# Calculated mean nearest-neighbour distance and surface energy: films that contain indium

Here you find 13 films that contain indium. For each of them, the mean nearest-neighbour distance and surface energy were calculated with PET-MAD-S 1.6 in UPET, and the table shows the results.

```
crystal	crystal structure	film	mean nearest-neighbour distance (Å)	surface energy (J/m²)
InCuTe2(11-20)	P3m1	6.6 Å	2.6098	0.311
GaIn2Sb2As(010)	Imm2	11.4 Å	2.7798	0.344
In2Sn(010)	C2/m	5.0 Å	3.1997	0.393
LiIn(110)	CsCl type	14.2 Å	2.9844	0.496
AlInSbAs(11-20)	P3m1	6.5 Å	2.5290	0.566
GaIn2As3(100)	I-4m2	6.2 Å	2.5512	0.647
AlInAs2(11-20)	R3m	6.3 Å	2.4851	0.714
Al2Ga2InAs5(010)	Cm	6.2 Å	2.4545	0.759
InAuPdPt(110)	Pmm2	7.1 Å	2.7758	1.083
ScIn2Cu3O6(010)	C2/m	4.9 Å	1.8767	1.128
Ti4InSbC2(11-20)	P-6m2	6.4 Å	2.2484	2.088
Y2ScInN4(11-20)	R3m	5.0 Å	2.1708	2.513
Sc4InN5(100)	C2/m	13.8 Å	2.1379	3.492
```

If you compare the surface energy and the mean nearest-neighbour distance column, you will see that a higher surface energy mostly goes with a smaller mean nearest-neighbour distance. LiIn(110) and InCuTe2(11-20) go against this tendency. The surface energy is 0.496 J/m² for LiIn(110) and 0.311 J/m² for InCuTe2(11-20), so it is higher for LiIn(110), but the mean nearest-neighbour distance of LiIn(110) is larger: 2.9844 Å compared with 2.6098 Å. Among the crystals in the table, 3 contain scandium. Their mean surface energy is 2.378 J/m², compared with 0.740 J/m² for all others.